Surface energy and mean nearest-neighbour distance for a set of films with (10-10) faces

Values of surface energy and mean nearest-neighbour distance were computed with PET-OMat-S in UPET for 10 films with (10-10) faces. They are listed below.

| crystal | crystal structure | film | surface energy (J/m²) | mean nearest-neighbour distance (Å) |
|---|---|---|---|---|
| InP(10-10) | wurtzite | 14.6 Å | 0.514 | 2.55 |
| CoNi2Si6(10-10) | P-3m1 | 6.5 Å | 1.488 | 2.29 |
| ZrHf2Ta3N6(10-10) | P-62m | 4.6 Å | 2.157 | 2.05 |
| Li6ZnAg(10-10) | R-3m | 5.2 Å | 0.528 | 2.67 |
| Na3P(10-10) | P6_3/mmc | 12.8 Å | 0.705 | 2.77 |
| FeGe(10-10) | P6/mmm | 15.8 Å | 1.247 | 2.45 |
| CoSn(10-10) | P6/mmm | 7.5 Å | 1.119 | 2.56 |
| Mg2Zn(10-10) | P-62m | 9.3 Å | 0.620 | 2.80 |
| TiMoC2(10-10) | R-3m | 4.4 Å | 3.192 | 2.00 |
| ScAl2Ga3N6(10-10) | P31m | 14.6 Å | 1.907 | 1.91 |

With 3.192 J/m², TiMoC2(10-10) has the highest surface energy in the table, while InP(10-10) has the lowest, 0.514 J/m². A larger mean nearest-neighbour distance usually goes together with a lower surface energy in this table. The trend is broken by Na3P(10-10) and InP(10-10). With 2.77 Å, Na3P(10-10) has a larger mean nearest-neighbour distance than InP(10-10) with 2.55 Å, but the surface energy of Na3P(10-10) (0.705 J/m²) is higher than that of InP(10-10) (0.514 J/m²).